Below are lattice parameter a, transverse speed of sound and elastic constant C44 for 11 crystals with the Heusler structure. Every value comes from HSE06 calculations done in the unnamed plane-wave code.

| crystal | a (Å) | transverse speed of sound (km/s) | C44 (GPa) |
|---|---|---|---|
| LiCo2Si | 5.38 | 4.73 | 153.3 |
| V2CrFe | 5.70 | 4.36 | 106.8 |
| FeCo2Ge | 5.72 | 3.47 | 137.0 |
| LiIr2Si | 5.75 | 3.20 | 128.4 |
| Al2CoNi | 5.75 | 4.11 | 125.9 |
| V2FeMo | 5.88 | 3.91 | 98.5 |
| Al2NiAg | 6.06 | 2.58 | 74.4 |
| TaW2Mo | 6.37 | 2.73 | 104.0 |
| Ta2IrW | 6.39 | 2.67 | 134.8 |
| TiTaW2 | 6.39 | 1.99 | 64.5 |
| MgScCu2 | 6.41 | 2.70 | 47.0 |

Range of elastic constant C44: from 47.0 GPa for MgScCu2 up to 153.3 GPa for LiCo2Si. Set side by side, elastic constant C44 and lattice parameter a mostly run against each other, a higher elastic constant C44 going with a smaller lattice parameter a. Compared with V2FeMo, Ta2IrW has a higher elastic constant C44, 134.8 GPa against 98.5 GPa, and nevertheless a larger lattice parameter a, 6.39 Å against 5.88 Å. Among the 3 crystals that contain cobalt, the mean elastic constant C44 comes to 138.7 GPa, while the others have a mean of 94.8 GPa.